# Density of states near the Fermi level, change in volume per atom and substitution energy of point defects in crystals that contain niobium

Using the unnamed code with HSE06, the density of states near the Fermi level, change in volume per atom and substitution energy were calculated for 6 point defects in crystals that contain niobium, and the results are collected in the table below.

```
crystal    crystal structure                      defect  DOS within 0.4 eV of the Fermi level (states/eV per atom)  change in volume (%)  substitution energy (eV)
Nb                       bcc  Pt-doped, cell of 32 atoms                                                       1.06                  −0.9                     −2.04
Nb2C               CdI2 type   O-doped, cell of 27 atoms                                                       0.31                  −0.2                     −1.64
Nb3Te                  Pm-3n  Se-doped, cell of 32 atoms                                                       0.40                  −0.8                      0.31
TaNb3Al12               P2/m  Ge-doped, cell of 32 atoms                                                       0.15                   0.0                      0.71
Ta2Nb4C3                  Cm  Mo-doped, cell of 27 atoms                                                       0.26                  −0.8                      0.83
NbN                NiAs type  Pd-doped, cell of 36 atoms                                                       0.13                   0.5                      4.25
```

On the whole, the density of states near the Fermi level tends to be lower where the substitution energy is higher. An exception is Se-doped Nb3Te: its substitution energy is higher than that of O-doped Nb2C (0.31 eV against −1.64 eV), yet its density of states near the Fermi level is higher (0.40 states/eV per atom against 0.31 states/eV per atom). The substitution energy ranges from −2.04 eV for Pt-doped Nb up to 4.25 eV for Pd-doped NbN. Each defect is treated as neutral, and its energy is calculated for atoms exchanged with the pure elements.